### Crystals that contain aluminium: calculated band gaps

For 11 crystals that contain aluminium, the band gaps were calculated with PBEsol+D3(BJ) in PySCF 2.15.1. The values are collected in the following table. The structures were taken from an earlier relaxation with r2SCAN. The mean atomic mass follows from the chemical formula, so it does not depend on the calculations.

```
crystal               band gap (eV)  mean atomic mass (u)
AlSb (wurtzite)                 0.9                 74.37
AlTlPN (Pmc2_1)                 0.0                 69.09
AlGaInSb3 (P3m1)                0.0                 96.13
AlGaTe5 (I-4)                   1.3                104.96
AlAgS2 (P3m1)                   1.6                 49.74
Al2Te5 (I4/m)                   1.2                 98.85
LiAlC (half-Heusler)            0.8                 15.31
Al4SbAsP2 (R3m)                 0.2                 45.82
Al4SbAs3 (Amm2)                 0.7                 56.81
Al4As3P (Amm2)                  1.3                 45.46
AlGaInP3 (P3m1)                 1.0                 50.74
```

The band gap of Al4SbAsP2 is 0.2 eV and that of Al4As3P is 1.3 eV, a clear difference, even though their mean atomic mass is nearly equal at 45.82 u and 45.46 u. Knowing the mean atomic mass of a crystal in this table gives no clear indication of its band gap. Splitting the table by whether the crystals contain antimony gives a mean band gap of 0.5 eV for those 4 and 1.0 eV for the rest.

The calculations say nothing about whether these crystals can all be made. Some of them exist only on paper.